### Computed values for crystals of space group P3m1 that contain silver: basal-plane product of resistivity and mean free path and formation energy

This table lists the basal-plane product of resistivity and mean free path and formation energy of 8 crystals of space group P3m1 that contain silver. All values were calculated with PBEsol in GPAW.

| crystal | basal-plane product of resistivity and mean free path (×10⁻¹⁶ Ω m²) | formation energy (eV/atom) |
|---|---|---|
| InAgAuPd | 12.7 | −0.083 |
| Al3CuAg | 12.6 | −0.069 |
| InAgAuSb | 11.5 | −0.103 |
| TiAl2Ag | 10.2 | −0.058 |
| CuAgPt | 7.7 | −0.037 |
| TiAgIrRu | 6.6 | 0.080 |
| CuAgIrRu | 5.9 | 0.182 |
| AgRhIr2 | 5.2 | 0.149 |

Now compare formation energy and basal-plane product of resistivity and mean free path. Crystals with a higher formation energy mostly have a smaller basal-plane product of resistivity and mean free path. This is a tendency, not a strict rule. Here is a case that breaks the rule. InAgAuPd has a formation energy of −0.083 eV/atom, InAgAuSb one of −0.103 eV/atom. So the formation energy is higher for InAgAuPd. Its basal-plane product of resistivity and mean free path is 12.7 ×10⁻¹⁶ Ω m², though, and that is larger than 11.5 ×10⁻¹⁶ Ω m² for InAgAuSb. In this table, 3 crystals contain iridium. Their mean basal-plane product of resistivity and mean free path is 5.9 ×10⁻¹⁶ Ω m². The remaining crystals average 10.9 ×10⁻¹⁶ Ω m². Start with the extremes. InAgAuPd has the largest basal-plane product of resistivity and mean free path in the table, at 12.7 ×10⁻¹⁶ Ω m². AgRhIr2 has the smallest, at 5.2 ×10⁻¹⁶ Ω m². A word of caution. These calculations do not show whether a crystal can be made. Some of the crystals here exist only on paper.